Results for sodium-doped crystals: calculated maximum atomic spin moment and substitution energy

Listed below are the maximum atomic spin moment and substitution energy of 10 sodium-doped crystals, as obtained from calculations at the r2SCAN level with VASP.

| crystal | crystal structure | defect | max. spin moment of an atom (μB) | substitution energy (eV) |
|---|---|---|---|---|
| FeNi3 | Cu3Au type | Na-doped, cell of 32 atoms | 3.17 | 2.8 |
| Ta2O5 | Cmmm | Na-doped, cell of 28 atoms | 0.67 | 12.4 |
| HfSiO4 | I4_1/amd | Na-doped, cell of 36 atoms | 0.43 | 13.8 |
| AlN | wurtzite | Na-doped, cell of 48 atoms | 0.42 | 7.5 |
| InN | wurtzite | Na-doped, cell of 48 atoms | 0.30 | 3.5 |
| CaGa2O4 | spinel | Na-doped, cell of 28 atoms | 0.19 | 4.7 |
| SiC | P6_3mc | Na-doped, cell of 32 atoms | 0.18 | 6.8 |
| InGaZnO4 | R3m | Na-doped, cell of 49 atoms | 0.17 | 4.3 |
| CaMgF4 | P4/mmm | Na-doped, cell of 24 atoms | 0.08 | 7.1 |
| MgO2 | Pa-3 | Na-doped, cell of 48 atoms | 0.07 | 4.4 |

For the crystals listed, substitution energy and maximum atomic spin moment appear to be unrelated, at least in any clear way. Among the crystals in the table, Na-doped HfSiO4 has the highest substitution energy, at 13.8 eV, and Na-doped FeNi3 has the lowest substitution energy, at 2.8 eV.

All defects are taken as neutral. Their energies are given for atoms exchanged with the pure elements.